### Effective electron mass and band gap of crystals that contain oxygen

The effective electron mass and band gap of 9 crystals that contain oxygen are tabulated below. I obtained them from calculations with PBE, carried out in Quantum ESPRESSO 7.5. Structural relaxation was done separately, with PBEsol, before the calculations reported here. The mean atomic mass in the table is not a calculated result. It follows directly from the chemical formula.

```
crystal,structure,electron mass (mₑ),mean atomic mass (u),band gap (eV)
AlPO4,P3_121,0.509,20.33,5.7
YNbO4,P-1,1.671,40.97,3.3
SrCaO2,Pnma,0.427,39.92,3.2
Sc2CdO4,spinel,0.371,38.05,2.9
CaZr2SnO6,P4/mmm,0.718,43.72,2.7
Sr2HfTiO6,P4mm,0.682,49.76,2.7
KZr2BiO6,P4/mmm,0.451,52.65,2.1
LaTiAlSnO6,F-43m,1.409,42.85,2.0
SnPbO3,cubic perovskite,0.247,74.78,1.4
```

In general, a larger band gap goes with a lower mean atomic mass in this set, with some exceptions. I find that YNbO4 and Sc2CdO4 break the tendency. YNbO4 has the larger band gap (3.3 eV to 2.9 eV), while its mean atomic mass, 40.97 u, is higher than that of Sc2CdO4, 38.05 u. Crystals that contain tin (3 of them) average 2.0 eV in band gap, while the remaining ones average 3.3 eV.